# Calculated maximum atomic spin moment and formation energy for crystals that contain manganese

PBE calculations in SIESTA 5.4.2 supply the maximum atomic spin moment and formation energy for the 13 crystals that contain manganese of this table.

| crystal | structure | max. spin moment of an atom (μB) | formation energy (eV/atom) |
|---|---|---|---|
| LaMnCo | Imma | 2.98 | 0.091 |
| Mn6GaInC2 | P4/mmm | 2.63 | −0.087 |
| VMnO4 | P2_1/c | 3.07 | −2.091 |
| MnFe2NiB2 | Fmm2 | 2.23 | −0.334 |
| MnFe2Co2 | C2/m | 2.88 | 0.004 |
| Nb3Mn8Al | P3m1 | 1.14 | −0.210 |
| Mn3Al3Rh2 | P-6m2 | 3.69 | −0.355 |
| YMn6Ge5Sn | P-6m2 | 2.21 | −0.267 |
| Mn2BiBr | P-6m2 | 4.18 | 0.091 |
| HfMn6Ge2Sn4 | P6/mmm | 2.33 | −0.138 |
| MnAs | Pnma | 3.17 | −0.226 |
| Cs2MnS2 | Ibam | 4.50 | −1.202 |
| MnCo4W3P4 | Pm | 2.97 | −0.458 |

Sorting the table by maximum atomic spin moment leaves the formation energy without a clear pattern. Of the crystals listed, Cs2MnS2 has the largest maximum atomic spin moment, at 4.50 μB, and Nb3Mn8Al the smallest, at 1.14 μB.

Such calculations leave open whether all of these crystals can be made. Several are known only on paper.